**Computed values of maximum zone-centre phonon frequency without LO shift, formation energy and minimum optical phonon frequency for crystals of space group Amm2**

The table lists the maximum zone-centre phonon frequency without LO shift, formation energy and minimum optical phonon frequency of 9 crystals of space group Amm2, calculated with MACE-MPA-0 in MACE 0.3.16.

```
crystal,"max. phonon at Γ, no LO shift (cm⁻¹)",formation energy (eV/atom),min. optical phonon at Γ (cm⁻¹)
Ba3ZrHfSnO9,710.06,-3.0835,76
YbScSi2,369.08,-0.6288,134
HfGeO3,580.93,-2.5603,-239
SrCaHf2O6,803.66,-3.4815,-81
La2PdPtSi4,342.72,-0.7905,40
FeRuP,419.94,-0.4167,91
Ti2VMn2Zn3,228.04,-0.0802,68
Ca3LaTaAl3O12,827.28,-3.1428,-129
MnFe3Ni2B6,714.87,-0.3282,150
```

A higher maximum zone-centre phonon frequency without LO shift is, for the most part, accompanied by a lower formation energy. Compare MnFe3Ni2B6 and La2PdPtSi4: the first has the higher maximum zone-centre phonon frequency without LO shift, 714.87 cm⁻¹ against 342.72 cm⁻¹, but its formation energy is higher, −0.3282 eV/atom against −0.7905 eV/atom. Although the maximum zone-centre phonon frequency without LO shift of Ba3ZrHfSnO9 (710.06 cm⁻¹) is close to that of MnFe3Ni2B6 (714.87 cm⁻¹), their formation energies differ clearly, at −3.0835 eV/atom and −0.3282 eV/atom.

Where the table shows a negative phonon frequency, the mode is imaginary, and the structure cannot be stable in this form. These calculations leave open whether all the crystals can be made, and a number of them exist only on paper.